# Fermi velocity and density for crystals that contain carbon

Below are the Fermi velocity and density of 7 crystals that contain carbon, each obtained from an r2SCAN+D3(BJ) calculation in VASP 6.6.1.

```
crystal  structure  mean Fermi velocity (×10⁵ m/s)  density (g/cm³)
Ba2C          R-3m                             1.6            4.435
LiC        WC type                             9.6            2.026
BaC2        P6/mmm                             8.1            6.921
SiC        WC type                            11.4            3.757
GeC      NiAs type                             6.8            6.790
SnC      rock salt                             6.4            8.214
LiC      rock salt                             5.6            1.672
```

For SnC the density is 8.214 g/cm³, the highest density listed. For LiC (rock salt) it is 1.672 g/cm³, the lowest density listed. No trend links the Fermi velocity to the density among the listed crystals.